Each row is one of 7 films that contain indium, and the columns give its ionisation energy, minimum direct gap, electron affinity and mean nearest-neighbour distance as calculated with r2SCAN+D3(BJ)-ATM using the unnamed plane-wave code.

| crystal | crystal structure | film | ionisation energy (eV) | minimum direct gap (eV) | electron affinity (eV) | mean nearest-neighbour distance (Å) |
|---|---|---|---|---|---|---|
| InN(10-10) | wurtzite | 6.1 Å | 5.3 | 0.8 | 4.49 | 2.069 |
| AlGaInP3(11-20) | P3m1 | 5.9 Å | 5.7 | 1.0 | 4.79 | 2.364 |
| Sc4InN5(110) | I4/mmm | 4.5 Å | 3.8 | 1.5 | 2.33 | 2.147 |
| GaInF6(11-20) | R-3 | 7.8 Å | 10.1 | 4.3 | 5.76 | 1.874 |
| ScInN2(110) | P4/mmm | 6.9 Å | 3.8 | 0.8 | 3.66 | 2.235 |
| Y2ScInN4(010) | C2/m | 5.0 Å | 3.3 | 0.4 | 3.05 | 2.188 |
| ScIn2Cu3O6(010) | C2/m | 4.9 Å | 4.5 | 1.0 | 3.62 | 1.873 |

Crystals with a larger electron affinity mostly have a higher ionisation energy as well. ScIn2Cu3O6(010) and ScInN2(110) break the rule: ScInN2(110) has a larger electron affinity (3.66 eV against 3.62 eV) and still a lower ionisation energy (3.8 eV against 4.5 eV). The 4 crystals that contain scandium have a mean ionisation energy of 3.8 eV, the others one of 7.0 eV.